The table below lists the bulk modulus, mean nearest-neighbour distance, maximum zone-centre phonon frequency without LO shift and shear modulus of 8 crystals of space group Amm2, all calculated with PET-MAD-S 1.6 in UPET.

```json
[
  {"crystal": "MgCuH3F", "bulk modulus (GPa)": 48.32, "mean nearest-neighbour distance (Å)": 1.7656, "max. phonon at Γ, no LO shift (cm⁻¹)": 1437, "shear modulus (GPa)": 24},
  {"crystal": "MgCd2HgS4", "bulk modulus (GPa)": 58.46, "mean nearest-neighbour distance (Å)": 2.5037, "max. phonon at Γ, no LO shift (cm⁻¹)": 328, "shear modulus (GPa)": 16},
  {"crystal": "TiWSi4", "bulk modulus (GPa)": 159.33, "mean nearest-neighbour distance (Å)": 2.5213, "max. phonon at Γ, no LO shift (cm⁻¹)": 435, "shear modulus (GPa)": 95},
  {"crystal": "Al4Sb3As", "bulk modulus (GPa)": 54.02, "mean nearest-neighbour distance (Å)": 2.5807, "max. phonon at Γ, no LO shift (cm⁻¹)": 346, "shear modulus (GPa)": 29},
  {"crystal": "MgCd2HgSe4", "bulk modulus (GPa)": 47.46, "mean nearest-neighbour distance (Å)": 2.6212, "max. phonon at Γ, no LO shift (cm⁻¹)": 280, "shear modulus (GPa)": 15},
  {"crystal": "W2SiGe3", "bulk modulus (GPa)": 182.45, "mean nearest-neighbour distance (Å)": 2.6458, "max. phonon at Γ, no LO shift (cm⁻¹)": 338, "shear modulus (GPa)": 145},
  {"crystal": "TiNbAl4", "bulk modulus (GPa)": 114.12, "mean nearest-neighbour distance (Å)": 2.7167, "max. phonon at Γ, no LO shift (cm⁻¹)": 364, "shear modulus (GPa)": 78},
  {"crystal": "MgCd2HgTe4", "bulk modulus (GPa)": 37.66, "mean nearest-neighbour distance (Å)": 2.8185, "max. phonon at Γ, no LO shift (cm⁻¹)": 251, "shear modulus (GPa)": 10}
]
```

Crystals with a higher shear modulus tend to have a higher bulk modulus as well, although the trend is not without exceptions. MgCuH3F and MgCd2HgS4 go against this trend. MgCuH3F has the higher shear modulus of the two (24 GPa against 16 GPa), yet its bulk modulus, 48.32 GPa, is lower than that of MgCd2HgS4, 58.46 GPa. The 4 crystals that contain magnesium have a mean shear modulus of 16 GPa, compared with 87 GPa for the rest.